Results for crystals of space group P3m1: elastic constant C11, mean nearest-neighbour distance and minimum optical phonon frequency

The table below lists the elastic constant C11, mean nearest-neighbour distance and minimum optical phonon frequency of 10 crystals of space group P3m1, as calculated with rev-vdW-DF2 in VASP.

| crystal | C11 (GPa) | mean nearest-neighbour distance (Å) | min. optical phonon at Γ (cm⁻¹) |
|---|---|---|---|
| CdPb2I6 | 28.03 | 3.17 | 15.0 |
| CdPb2Br6 | 30.94 | 2.97 | 13.4 |
| CdPb2Cl6 | 36.15 | 2.83 | 19.7 |
| HgGeSe | 36.60 | 2.78 | 55.2 |
| ZrSeS | 120.84 | 2.61 | 114.7 |
| TiSeS | 121.17 | 2.46 | 124.6 |
| Hf2Se3S | 125.19 | 2.63 | 22.4 |
| HfSeS | 130.35 | 2.59 | 106.6 |
| PtTeO | 196.82 | 2.43 | 102.2 |
| AlBCO | 477.13 | 1.71 | 135.6 |

The mean nearest-neighbour distance tends to decrease as the elastic constant C11 increases. Crystals whose elastic constant C11 is higher mostly show a smaller mean nearest-neighbour distance. One exception is Hf2Se3S, compared with ZrSeS. Although the elastic constant C11 of Hf2Se3S is higher (125.19 GPa against 120.84 GPa), its mean nearest-neighbour distance (2.63 Å) is larger than that of ZrSeS (2.61 Å). The highest elastic constant C11 in the table belongs to AlBCO (477.13 GPa). The lowest belongs to CdPb2I6 (28.03 GPa). Where only one element changes, moving down a group of the periodic table, the elastic constant C11 falls at each step: CdPb2Cl6 36.15 GPa, CdPb2Br6 30.94 GPa, CdPb2I6 28.03 GPa.